## Notes on films that contain silicon: density of states near the Fermi level, work function, mean nearest-neighbour distance and surface energy

We look at 9 films that contain silicon in this table. The density of states near the Fermi level, work function, mean nearest-neighbour distance and surface energy were calculated with PBEsol, using the unnamed plane-wave code.

<table>
<tr><th>crystal</th><th>crystal structure</th><th>film</th><th>DOS within 0.2 eV of the Fermi level (states/eV per atom)</th><th>work function (eV)</th><th>mean nearest-neighbour distance (Å)</th><th>surface energy (J/m²)</th></tr>
<tr><td>Si3C(11-20)</td><td>R3m</td><td>6.8 Å</td><td>0.334</td><td>4.810</td><td>1.98</td><td>1.1</td></tr>
<tr><td>Si3GeC(010)</td><td>Cm</td><td>5.3 Å</td><td>0.251</td><td>4.789</td><td>2.03</td><td>1.4</td></tr>
<tr><td>NiPdSi2(100)</td><td>Pmn2_1</td><td>6.8 Å</td><td>0.424</td><td>4.711</td><td>2.28</td><td>1.8</td></tr>
<tr><td>NiPt3Si4(010)</td><td>P2_1/m</td><td>7.1 Å</td><td>0.369</td><td>4.800</td><td>2.31</td><td>1.8</td></tr>
<tr><td>PtIrSiGe(010)</td><td>Pmc2_1</td><td>6.1 Å</td><td>0.311</td><td>4.899</td><td>2.36</td><td>2.1</td></tr>
<tr><td>CaCo2Si2(100)</td><td>I4/mmm</td><td>9.6 Å</td><td>0.665</td><td>4.167</td><td>2.37</td><td>2.0</td></tr>
<tr><td>Pt2Si(10-10)</td><td>P-62m</td><td>16.9 Å</td><td>0.234</td><td>5.207</td><td>2.41</td><td>1.8</td></tr>
<tr><td>TiSi(010)</td><td>Pnma</td><td>10.9 Å</td><td>0.554</td><td>4.000</td><td>2.44</td><td>2.2</td></tr>
<tr><td>TiVSi2Ge2(110)</td><td>F222</td><td>8.2 Å</td><td>0.743</td><td>4.181</td><td>2.49</td><td>2.2</td></tr>
</table>

In most cases a higher surface energy goes with a larger mean nearest-neighbour distance. Compare PtIrSiGe(010) with Pt2Si(10-10). The surface energy is 2.1 J/m² for PtIrSiGe(010) and 1.8 J/m² for Pt2Si(10-10). By the tendency, you would expect the opposite of what we find: the mean nearest-neighbour distance of PtIrSiGe(010) is smaller, 2.36 Å against 2.41 Å.